Computed with r2SCAN (unnamed code): substitution energy, distance to the site's neighbours and change in volume per atom for 13 tantalum-doped crystals.

| crystal | crystal structure | defect | substitution energy (eV) | mean distance to neighbours (Å) | change in volume (%) |
|---|---|---|---|---|---|
| CaF2 | fluorite | Ta-doped, cell of 24 atoms | 8.733 | 2.2974 | -1.4 |
| LiZrAlPd | F-43m | Ta-doped, cell of 32 atoms | 1.816 | 2.6848 | -0.7 |
| Hf2CN | C2/m | Ta-doped, cell of 32 atoms | 1.588 | 2.2636 | -0.7 |
| ZrTi3O8 | Pm | Ta-doped, cell of 24 atoms | 1.382 | 1.9281 | 3.3 |
| HfB2 | P6/mmm | Ta-doped, cell of 24 atoms | 1.054 | 2.4874 | -1.2 |
| Au5Sn | R32 | Ta-doped, cell of 24 atoms | 0.536 | 2.9228 | 0.1 |
| Sc | fcc | Ta-doped, cell of 27 atoms | 0.413 | 3.1581 | -1.8 |
| TiAl | P4/mmm | Ta-doped, cell of 32 atoms | 0.243 | 2.8353 | 0.1 |
| Nb3In | Pm-3n | Ta-doped, cell of 32 atoms | 0.116 | 3.0780 | 0.0 |
| YNbN2 | P6_3/mmc | Ta-doped, cell of 32 atoms | 0.034 | 2.2338 | -0.1 |
| NbRu3 | Cu3Au type | Ta-doped, cell of 32 atoms | -0.211 | 2.7350 | 0.0 |
| TiNbAl2Ru4 | R-3m | Ta-doped, cell of 32 atoms | -0.312 | 2.6433 | 0.0 |
| SnO2 | P4_2/mnm | Ta-doped, cell of 24 atoms | -2.849 | 2.0142 | 1.1 |

Ta-doped Sc tops the table in distance to the site's neighbours with 3.1581 Å, while Ta-doped ZrTi3O8 sits at the bottom with 1.9281 Å. Sorting by the change in volume per atom does not sort the distance to the site's neighbours in any clear way.

These are neutral defects. Atoms added or removed are taken from or put into the pure elements.